For 15 germanium vacancies, we calculated the outward shift of the neighbours and maximum shift of a host atom with PBEsol, using GPAW 26.7.0, and gathered the results in the table.

```
crystal	crystal structure	defect	mean outward shift of neighbours (Å)	max. shift of a host atom (Å)
Si7Ge5	Cm	Ge vacancy (site 2 of 5), cell of 35 atoms	-0.36	0.658
SiGe4Sn	Imm2	Ge vacancy (site 2 of 4), cell of 29 atoms	-0.38	0.445
Si7Ge7Sn2	C2	Ge vacancy (site 1 of 4), cell of 31 atoms	-0.48	0.674
Si2Ge3C	Imm2	Ge vacancy (next to 4 Si), cell of 29 atoms	-0.38	0.554
Si4Ge	R3m	Ge vacancy (site 2 of 2), cell of 29 atoms	-0.39	0.662
SiGe4Sn3	P3m1	Ge vacancy (site 3 of 4), cell of 31 atoms	-0.53	2.215
SiGeN2O	Cm	Ge vacancy, cell of 29 atoms	-0.10	0.508
Si7Ge3	Imm2	Ge vacancy (site 1 of 2), cell of 29 atoms	-0.39	0.523
Si3Ge	R3	Ge vacancy (site 2 of 3), cell of 23 atoms	-0.24	0.483
Si4Ge3Sn	P3m1	Ge vacancy (next to 4 Ge), cell of 31 atoms	-0.21	0.323
Li2CdGe	Heusler	Ge vacancy, cell of 31 atoms	-0.03	0.088
SiGe3	P2_1/m	Ge vacancy (site 1 of 3), +2% biaxial strain in the (001) plane, cell of 31 atoms	-0.32	0.680
Si2Ge5C	P3m1	Ge vacancy (site 2 of 5), cell of 31 atoms	-0.45	0.486
SiGe7	R3m	Ge vacancy (site 3 of 7), cell of 31 atoms	-0.35	0.476
GeSnO4	Cmmm	Ge vacancy, cell of 23 atoms	0.14	0.231
```

No crystal in the table exceeds the outward shift of the neighbours of the Ge vacancy in GeSnO4, at 0.14 Å, and none falls below that of the Ge vacancy in SiGe4Sn3, at -0.53 Å. The outward shift of the neighbours generally moves against the maximum shift of a host atom. Crystals with a larger maximum shift of a host atom mostly show a smaller outward shift of the neighbours, even if not all of them do. The trend does not hold for the Ge vacancy in SiGe3 and the Ge vacancy in Si2Ge5C. With 0.680 Å against 0.486 Å, the Ge vacancy in SiGe3 is the one whose maximum shift of a host atom is larger, but its outward shift of the neighbours is larger (-0.32 Å against -0.45 Å).